# The Poisson's ratio, density, Debye temperature and volume per atom of crystals of four elements

This section collects the Poisson's ratio, density, Debye temperature and volume per atom of 9 crystals of four elements. Every value was obtained from MACE-MPA-0 calculations carried out in MACE 0.3.16.

| crystal | Poisson's ratio | density (g/cm³) | elastic Debye temperature (K) | volume per atom (Å³) |
|---|---|---|---|---|
| HfSn3Se4S4 (R-3m) | 0.24 | 5.2 | 214.1 | 26.02 |
| Al2Ga4AsP5 (P1) | 0.29 | 3.6 | 405.9 | 21.35 |
| Ni3PtSiGe3 (Pm) | 0.32 | 9.1 | 332.8 | 14.15 |
| ScAlInN3 (Cc) | 0.32 | 4.7 | 472.2 | 13.54 |
| HfTiCd2O6 (R3) | 0.34 | 6.9 | 342.5 | 13.17 |
| ScBSO2 (Cc) | 0.33 | 3.1 | 540.6 | 12.67 |
| NbAlCO (P3m1) | 0.41 | 4.9 | 352.6 | 12.60 |
| Cd2Co3Ni3C2 (Pmmm) | 0.32 | 8.8 | 408.9 | 11.39 |
| SiGeSn2O8 (Cmmm) | 0.26 | 6.1 | 659.3 | 10.65 |

The volume per atom and the Debye temperature broadly move in opposite directions. Where the volume per atom is larger, the Debye temperature is usually lower. Comparing ScAlInN3 with NbAlCO shows a departure from the tendency: ScAlInN3 has the larger volume per atom (13.54 Å³ versus 12.60 Å³) but the higher Debye temperature (472.2 K versus 352.6 K).

Al2Ga4AsP5 and HfTiCd2O6 also go against the tendency. Although the volume per atom of Al2Ga4AsP5 is larger (21.35 Å³ compared with 13.17 Å³ for HfTiCd2O6), its Debye temperature of 405.9 K is higher than the 342.5 K found for HfTiCd2O6. Although the volume per atom of ScBSO2 (12.67 Å³) is close to that of NbAlCO (12.60 Å³), the Debye temperature is 540.6 K for the one and 352.6 K for the other. At 659.3 K, the Debye temperature of SiGeSn2O8 is highest among these crystals, and at 214.1 K, that of HfSn3Se4S4 is lowest.